Each of the 16 point defects in crystals that contain arsenic below was calculated with PBEsol in VASP 6.6.1, and the table gives the resulting change in volume per atom and substitution energy.

```
crystal      crystal structure                                                               defect  change in volume (%)  substitution energy (eV)
Al2B3As5                   R3m                                            C-doped, cell of 30 atoms                 -4.92                       2.1
B3AsP2                    Pmm2                                           Si-doped, cell of 24 atoms                  3.90                       2.0
Al3AsP2                   P3m1                                           Ti-doped, cell of 24 atoms                  0.68                       0.9
Li4Zn4As3P               P-43m                                           Al-doped, cell of 24 atoms                  1.11                       0.8
Al2In2Sb3As               Pmm2                                           Cd-doped, cell of 32 atoms                 -0.37                       0.6
Al4SbAs2P                  R3m                                           Si-doped, cell of 32 atoms                 -1.88                       0.5
Al2Ga3As2P3                R3m                                           In-doped, cell of 30 atoms                  1.55                       0.5
InB2As2P                  P3m1                                           Si-doped, cell of 24 atoms                  4.43                       0.5
AlGaAsN                   P3m1                                           Si-doped, cell of 32 atoms                 -0.23                       0.5
Rb2Ca2SbAs                P4mm  Ba-doped, +1.5% biaxial strain in the (001) plane, cell of 24 atoms                 -0.02                       0.4
AlGa2Sb2As                P2_1                                           In-doped, cell of 24 atoms                  1.68                       0.3
Al4B3As6N                   Cm                                           Si-doped, cell of 42 atoms                  2.18                       0.1
Nb2AsP                      Cm                                           Ti-doped, cell of 24 atoms                 -0.28                       0.0
GaIn3As4                  Amm2                                            S-doped, cell of 32 atoms                  0.29                      -0.2
Ag3AsS3                    R3c                                           Sb-doped, cell of 28 atoms                  1.25                      -0.3
NbAs                    I4_1md                                           Ti-doped, cell of 36 atoms                 -0.13                      -0.3
```

In this table the change in volume per atom and the substitution energy show no clear relation. Split by whether they contain boron, the crystals give mean substitution energies of 1.2 eV (the 4 that do) and 0.3 eV (the rest).